### Calculated elastic constant C33 and formation energy for crystals that contain carbon

We calculate the elastic constant C33 and formation energy of 9 crystals that contain carbon with PET-MAD-S 1.6 in UPET and collect the values in the table below.

```
crystal    structure  C33 (GPa)  formation energy (eV/atom)
Zr2Hf2C3N       R-3m      402.4                       -1.35
Pb3C           P-4m2       77.7                        0.82
Mg2MoC2F       P-6m2      399.8                       -0.84
LiInC12       P6/mmm       41.1                       -0.03
Zr3Ta2CN4     I4/mmm      482.6                       -1.41
MgZr4GeC2      P-6m2      161.6                       -0.75
HfTa5C6        P-3m1      369.8                       -0.81
Ge4Pb7C3         R3m       99.9                        0.88
TaSi5C6         P3m1      487.9                       -0.23
```

TaSi5C6 has the highest elastic constant C33 in the table, 487.9 GPa, and LiInC12 the lowest, 41.1 GPa. In most pairs of crystals, the one with the higher elastic constant C33 has the lower formation energy. TaSi5C6 and Mg2MoC2F go against this tendency: TaSi5C6 has the higher elastic constant C33 (487.9 GPa against 399.8 GPa), yet its formation energy is higher (-0.23 eV/atom against -0.84 eV/atom). Zr3Ta2CN4 and TaSi5C6 match closely in elastic constant C33, 482.6 GPa against 487.9 GPa, but not in formation energy, -1.41 eV/atom against -0.23 eV/atom. We split the table: the 3 crystals that contain tantalum average 446.8 GPa in elastic constant C33, the others 197.1 GPa.